**Calculated Poisson's ratio and density for crystals that contain antimony**

The values in the table were obtained from SevenNet-l3i5 calculations in SevenNet 0.13.0 and cover the Poisson's ratio and density of 11 crystals that contain antimony.

| crystal | structure | Poisson's ratio | density (g/cm³) |
|---|---|---|---|
| Al3SbAs2O12 | C2 | 0.203 | 3.34 |
| AlGa2InSbAs3 | Cm | 0.299 | 4.91 |
| AlGa3In2Sb6 | P3m1 | 0.296 | 5.14 |
| AlGa2In2Sb5 | Imm2 | 0.300 | 5.15 |
| Ga3InSb4 | P-43m | 0.265 | 5.38 |
| B6Sb3As2P | P31m | 0.274 | 5.53 |
| BiSbTe3 | Cc | 0.350 | 6.66 |
| Y2NiPtSb2 | P-4m2 | 0.338 | 8.17 |
| HfSnPb4Sb2O13 | Cm | 0.278 | 8.43 |
| MgPtSb | half-Heusler | 0.355 | 8.82 |
| Cu6SnSb | P4/mmm | 0.422 | 8.83 |

- The density and the Poisson's ratio mostly rose together: crystals with a higher density generally showed a higher Poisson's ratio.
- Comparing Ga3InSb4 with AlGa2InSbAs3 went against the tendency: the density of Ga3InSb4 was higher (5.38 g/cm³ against 4.91 g/cm³), yet its Poisson's ratio was lower (0.265 against 0.299).
- The Poisson's ratio ranged from 0.203 for Al3SbAs2O12 to 0.422 for Cu6SnSb, so these two crystals had the lowest and the highest Poisson's ratio in the set.
- Averaged over the 3 crystals that contain arsenic, the Poisson's ratio was 0.259. For the other crystals, the mean was 0.326.